Calculations with PBEsol in Quantum ESPRESSO give the effective electron mass, effective hole mass and band gap of the 11 crystals that contain sodium shown in the table. The mean atomic mass follows from the formula alone and is not computed.

| crystal | electron mass (mₑ) | mean atomic mass (u) | hole mass (mₑ) | band gap (eV) |
|---|---|---|---|---|
| Na3Sb (P6_3/mmc) | 0.1 | 47.7 | 0.2 | 0.4 |
| Na2CdS2 (Ibam) | 0.2 | 44.5 | 0.6 | 1.7 |
| Na2O (Pn-3m) | 0.2 | 20.7 | 0.8 | 0.7 |
| Na4ZnCdS4 (I222) | 0.2 | 39.8 | 0.8 | 2.0 |
| NaLi2P (Heusler) | 0.3 | 17.0 | 0.4 | 1.4 |
| NaGaSi2O6 (C2/c) | 0.4 | 24.5 | 3.0 | 4.4 |
| NaS (P6_3/mmc) | 0.5 | 27.5 | 0.9 | 1.2 |
| Na2Si2O5 (I4_1/a) | 0.5 | 20.2 | 5.7 | 4.1 |
| KNaHf4Bi2O12 (Pmm2) | 0.5 | 69.3 | 1.8 | 3.4 |
| Na3PSe2S2 (P2_1) | 0.5 | 40.3 | 0.8 | 1.4 |
| NaLiHf4Bi2O12 (Pm) | 0.9 | 67.7 | 0.9 | 3.4 |

Reading down the effective hole mass column, the largest value is that of Na2Si2O5, 5.7 mₑ, and the smallest value is that of Na3Sb, 0.2 mₑ. A larger effective hole mass mostly goes with a larger band gap in this table. The trend does not hold for every pair. NaS has the larger effective hole mass (0.9 mₑ against 0.6 mₑ), yet its band gap is smaller than that of Na2CdS2 (1.2 eV against 1.7 eV). Averaged over the 5 crystals that contain oxygen, the effective hole mass is 2.4 mₑ, compared with 0.6 mₑ for the remaining crystals.